For 6 crystals with the fluorite structure, the bulk modulus, band gap, lattice parameter a and Debye temperature were calculated with optB88-vdW. The calculations were run in SIESTA 5.4.2, and the results are collected in the table below.

| crystal | bulk modulus (GPa) | band gap (eV) | a (Å) | elastic Debye temperature (K) |
|---|---|---|---|---|
| CdF2 | 98 | 2.89 | 5.46 | 288 |
| SrF2 | 73 | 6.73 | 5.83 | 371 |
| PbF2 | 77 | 4.39 | 5.99 | 238 |
| ZrO2 | 245 | 3.26 | 5.12 | 635 |
| HgF2 | 90 | 1.25 | 5.61 | 160 |
| CoSi2 | 159 | 0.00 | 5.40 | 506 |

The Debye temperature ranges from 160 K for HgF2 to 635 K for ZrO2. Crystals with a higher Debye temperature tend to have a smaller lattice parameter a. SrF2 and CdF2 run against this tendency. SrF2 has the higher Debye temperature (371 K against 288 K), yet its lattice parameter a is larger (5.83 Å against 5.46 Å).